**Table of bulk modulus, Young's modulus, band gap and heat capacity at 300 K for crystals of space group P4/mmm that contain sulfur**

For each of 14 crystals of space group P4/mmm that contain sulfur, the following table gives the bulk modulus, Young's modulus, band gap and heat capacity at 300 K as calculated with PBEsol in VASP 6.6.1. Compared with measurement, band gaps from PBEsol are usually too small.

```
crystal  bulk modulus (GPa)  Young's modulus (GPa)  band gap (eV)  isobaric heat capacity at 300 K (J/(K·mol of atoms))
Li4SeS                38.64                   71.4            2.8                                                  21.8
Sr2SeS                48.94                   78.1            2.1                                                  24.4
Mg2SeS                71.47                  119.8            2.1                                                  23.7
Ca2SeS                56.36                   92.9            2.0                                                  23.9
Ba2SeS                43.10                   61.3            1.9                                                  24.7
Sr2TeS                41.87                   65.6            1.7                                                  25.0
Ca2TeS                47.76                   76.4            1.6                                                  24.7
CaPbS2                60.86                   86.3            0.5                                                  24.2
LaPbS2                69.79                   66.4            0.0                                                  24.9
La2TeS                72.02                   83.5            0.0                                                  25.0
RbCu4S3               52.15                   60.7            0.0                                                  25.1
La2SeS                83.58                  102.5            0.0                                                  24.5
YScS2                104.96                  132.8            0.0                                                  23.5
LaYS2                 95.42                  115.0            0.0                                                  23.8
```

The lowest heat capacity at 300 K is found for Li4SeS (21.8 J/(K·mol of atoms)), the highest heat capacity at 300 K for RbCu4S3 (25.1 J/(K·mol of atoms)). Crystals with a higher heat capacity at 300 K tend to have a lower Young's modulus. Compared with Li4SeS, La2SeS has a higher heat capacity at 300 K (24.5 J/(K·mol of atoms) vs. 21.8 J/(K·mol of atoms)) and still a higher Young's modulus (102.5 GPa vs. 71.4 GPa), contrary to the trend. Splitting the table into the 3 crystals that contain tellurium and the rest gives mean values of heat capacity at 300 K of 24.9 J/(K·mol of atoms) and 24.0 J/(K·mol of atoms), respectively. The series Mg2SeS 23.7 J/(K·mol of atoms), Ca2SeS 23.9 J/(K·mol of atoms), Sr2SeS 24.4 J/(K·mol of atoms), Ba2SeS 24.7 J/(K·mol of atoms) shows a steady rise of the heat capacity at 300 K as one element is exchanged for those below it in its group.